**A table of calculated volume per atom and density for crystals of space group P6_3/mmc that contain zinc**

Using UPET 0.3.1 and PET-MAD-S 1.6, we determined the volume per atom and density of 10 crystals of space group P6_3/mmc that contain zinc. The table summarizes these results. The mean atomic mass in the table was obtained directly from the formula and not from the calculations.

| crystal | volume per atom (Å³) | density (g/cm³) | mean atomic mass (u) |
|---|---|---|---|
| ZrZn3 | 15.93 | 7.487 | 71.84 |
| TaZn2 | 14.54 | 11.870 | 103.90 |
| ScZn3 | 16.13 | 6.206 | 60.27 |
| ZnTe | 29.45 | 5.440 | 96.49 |
| ZnPd3 | 14.49 | 11.018 | 96.16 |
| ZnO | 11.27 | 5.995 | 40.69 |
| ZnS | 19.33 | 4.185 | 48.72 |
| ScZnAu | 17.81 | 9.553 | 102.44 |
| RbZnBr3 | 30.48 | 4.255 | 78.11 |
| HfZn3 | 15.50 | 10.033 | 93.66 |

The data showed a general tendency for the density to be lower where the volume per atom was larger. The comparison of ScZnAu with ZnO ran counter to this: a volume per atom of 17.81 Å³ against 11.27 Å³ came with a density of 9.553 g/cm³ against 5.995 g/cm³, so the density of ScZnAu was higher. ScZnAu occupied more volume per atom than ZnO but was nevertheless denser. The reason was the mean atomic mass, which was 102.44 u for ScZnAu and 40.69 u for ZnO. Density being mean atomic mass over volume per atom, the heavier atoms outweighed the larger volume. The extremes of the volume per atom were 30.48 Å³ for RbZnBr3 and 11.27 Å³ for ZnO.